Degree of spin polarisation near the Fermi level, maximum atomic spin moment and density of states near the Fermi level in crystals of space group P-4m2

Listed here are 12 crystals of space group P-4m2 with their degree of spin polarisation near the Fermi level, maximum atomic spin moment and density of states near the Fermi level, as calculated with PBEsol in FLEUR. The mean atomic mass in the table is not a result of the calculations. It follows directly from the formula.

| crystal | mean atomic mass (u) | degree of spin polarisation (%) | max. spin moment of an atom (μB) | DOS within 0.2 eV of the Fermi level (states/eV per atom) |
|---|---|---|---|---|
| Co3Ni3Ru2 | 69.4 | 6.3 | 1.209 | 1.578 |
| MnFeNi3Ir3 | 107.9 | 8.7 | 2.588 | 1.107 |
| Gd2AuSb4 | 142.6 | 17.4 | 6.905 | 0.529 |
| Ca2FeMoSi2 | 48.0 | 24.9 | 2.134 | 0.680 |
| KVCuN2 | 36.3 | 38.9 | 0.733 | 0.398 |
| MnFeNi3Pd3 | 75.8 | 39.4 | 3.387 | 0.717 |
| Gd2MnFeSi2 | 80.2 | 43.1 | 7.043 | 1.032 |
| La2MnFeSi2 | 74.1 | 43.6 | 1.550 | 1.067 |
| MnFe3CoPd3 | 75.1 | 57.2 | 3.184 | 1.034 |
| MnFeNi3Cu3 | 59.7 | 60.7 | 3.410 | 0.941 |
| Co3Ni3Cu2 | 60.0 | 73.0 | 1.710 | 1.315 |
| CrCuTe2 | 92.7 | 99.5 | 3.101 | 0.488 |

- I find the highest degree of spin polarisation near the Fermi level for CrCuTe2 and the lowest for Co3Ni3Ru2, at 99.5 % and 6.3 % respectively.
- Sorting the crystals by degree of spin polarisation near the Fermi level brings no clear order into their maximum atomic spin moment.
- A mean degree of spin polarisation near the Fermi level of 68.0 % for the 4 crystals that contain copper stands against a mean of 30.1 % for all others.
- A near match in degree of spin polarisation near the Fermi level (38.9 % for KVCuN2, 39.4 % for MnFeNi3Pd3) does not bring a match in maximum atomic spin moment, which is 0.733 μB and 3.387 μB respectively.